The table gives calculated maximum gap near the Fermi level and maximum shift of a host atom for 7 point defects in crystals that contain selenium. The calculations were done in the unnamed plane-wave code at the rVV10 level.

| crystal | crystal structure | defect | max. gap near the Fermi level (eV) | max. shift of a host atom (Å) |
|---|---|---|---|---|
| Se | P3_121 | Se vacancy, +3% biaxial strain in the (0001) plane, cell of 26 atoms | 0.36 | 0.228 |
| Ge8Te3Se3S2 | Pm | Te interstitial, cell of 33 atoms | 0.53 | 1.197 |
| WMoSe2S2 | Pm | S-on-Se antisite (site 4 of 4), cell of 24 atoms | 0.74 | 0.028 |
| Hf5Se9S | P3m1 | Cu interstitial, cell of 61 atoms | 0.25 | 0.252 |
| Al2Se5 | C2/m | Se interstitial, cell of 36 atoms | 0.50 | 0.747 |
| Ge3SnSe3S | Pm | S-on-Ge antisite (site 2 of 3), cell of 32 atoms | 0.55 | 0.381 |
| PbAs2Te2Se2 | R-3m | As-on-Pb antisite, cell of 28 atoms | 0.24 | 0.220 |

Looking at the maximum gap near the Fermi level, the two ends are the S-on-Se antisite in WMoSe2S2 (0.74 eV) and the As-on-Pb antisite in PbAs2Te2Se2 (0.24 eV). For these crystals, the maximum shift of a host atom does not follow the maximum gap near the Fermi level in any obvious way. On average, the maximum gap near the Fermi level is 0.52 eV for the 4 crystals that contain sulfur and 0.37 eV for the rest.